Below are the ionisation energy, electron affinity and band gap of 14 films that contain indium. All values were calculated with HSE06 using VASP. The crystal structures had been relaxed with PBE before these calculations.

| crystal | crystal structure | film | ionisation energy (eV) | electron affinity (eV) | band gap (eV) |
|---|---|---|---|---|---|
| In2Ge2O7(110) | C2/m | 5.3 Å | 8.7 | 5.453 | 3.204 |
| Ga3InO6(100) | – | 12 Å, In at the surface | 7.8 | 4.219 | 3.558 |
| InCuSe2(110) | I-42d | 8.3 Å | 5.7 | 4.216 | 1.493 |
| In2SbP(11-20) | P3m1 | 6.7 Å | 5.4 | 4.099 | 1.301 |
| In2BiSb(11-20) | – | 7 Å, Bi at the surface | 4.7 | 4.015 | 0.653 |
| In3SbAsP(100) | Imm2 | 11.1 Å | 5.0 | 3.998 | 1.041 |
| Ga2InSbAs2(11-20) | P3m1 | 10.7 Å | 5.2 | 3.886 | 1.306 |
| ZnAlInS4(11-20) | R3m | 4.0 Å | 6.6 | 3.879 | 2.701 |
| In2SbAs(11-20) | P3m1 | 9.0 Å | 5.3 | 3.854 | 1.411 |
| InAgSe2(110) | I-42d | 4.4 Å | 6.5 | 3.781 | 2.738 |
| GaInP2(11-20) | P3m1 | 4.0 Å | 6.1 | 3.464 | 2.671 |
| GaIn2SbP2(11-20) | P3m1 | 4.3 Å | 5.7 | 3.438 | 2.221 |
| YScInN3(010) | – | 7 Å, Y at the surface | 4.5 | 2.182 | 2.284 |
| La2YSc3In3N9(010) | – | 7 Å, La at the surface | 3.9 | 1.732 | 2.144 |

Ionisation energy and band gap tend to rise together here: a larger band gap mostly comes with a higher ionisation energy. Compared with In2SbP(11-20), YScInN3(010) has the larger band gap (2.284 eV against 1.301 eV), yet its ionisation energy, at 4.5 eV against 5.4 eV, is lower. Averaged over the 6 crystals that contain antimony, the band gap is 1.322 eV. For the rest it is 2.599 eV.